Screening of crystals of three elements: density of states near the Fermi level and net spin moment per atom

The 12 crystals of three elements considered here were each calculated with PBEsol, using FLEUR MaX-R8.1, and their density of states near the Fermi level and net spin moment per atom are collected in the table.

| crystal | structure | DOS within 0.2 eV of the Fermi level (states/eV per atom) | net moment per atom (μB) |
|---|---|---|---|
| CrPtTe4 | P-3m1 | 0.30 | 0.5 |
| MnGaPd2 | Heusler | 0.48 | 1.0 |
| AlCoCu | Fmmm | 0.57 | 0.4 |
| MnCdBi2 | P4/nmm | 0.65 | 0.0 |
| Mn2PBr | R-3m | 0.67 | 1.4 |
| CoNi3B2 | Fmm2 | 0.73 | 0.1 |
| Ti4NiRh5 | P4/mmm | 0.96 | 0.0 |
| CoNiPt2 | Pmmm | 1.16 | 0.8 |
| MnCoPt6 | R-3m | 1.30 | 0.8 |
| NaSmO2 | P6_3/mmc | 1.43 | 1.2 |
| CeAlSi | I4_1md | 2.00 | 0.3 |
| CeHgSn | P6_3mc | 2.48 | 0.3 |

Taken across the table, density of states near the Fermi level and net spin moment per atom vary without any evident pattern between them.